Calculated volume per atom and density of states near the Fermi level of crystals that contain gallium

For 12 crystals that contain gallium, the table gives volume per atom and density of states near the Fermi level. The values come from LDA calculations that I run in SIESTA. Unlike the other columns, the mean atomic mass follows directly from the formula. Keep in mind that calculations like these say nothing about whether each crystal can be made. Some exist only on paper.

\begin{tabular}{lrrrr}
\hline
crystal & structure & volume per atom (Å³) & DOS within 0.2 eV of the Fermi level (states/eV per atom) & mean atomic mass (u) \\
\hline
GaInBi2 & R3m & 34.22 & 0.1 & 150.63 \\
SrGa2Au3 & P6/mmm & 19.86 & 0.4 & 136.33 \\
GaIn2Te4 & P3m1 & 32.47 & 0.4 & 115.68 \\
GaInGeTe4 & I-4m2 & 28.19 & 0.5 & 109.65 \\
Ga3InTe4 & P3m1 & 30.43 & 0.0 & 104.30 \\
GaNi2Bi & Pmc2\_1 & 15.53 & 0.3 & 99.02 \\
GaIn2AsN2 & P3m1 & 17.32 & 0.2 & 67.05 \\
Ga5As4N & R3m & 20.22 & 0.1 & 66.23 \\
Ga2In3AsN4 & Imm2 & 15.50 & 0.2 & 61.49 \\
V2Ga & I4/mmm & 13.17 & 0.9 & 57.20 \\
GaSi & zinc blende & 21.56 & 0.6 & 48.90 \\
Al3Ga2AsN4 & Imm2 & 12.49 & 0.1 & 35.13 \\
\hline
\end{tabular}

V2Ga has the highest density of states near the Fermi level in the table, 0.9 states/eV per atom, and Ga3InTe4 the lowest, 0.0 states/eV per atom. I see no clear relation between the density of states near the Fermi level and the volume per atom in this table.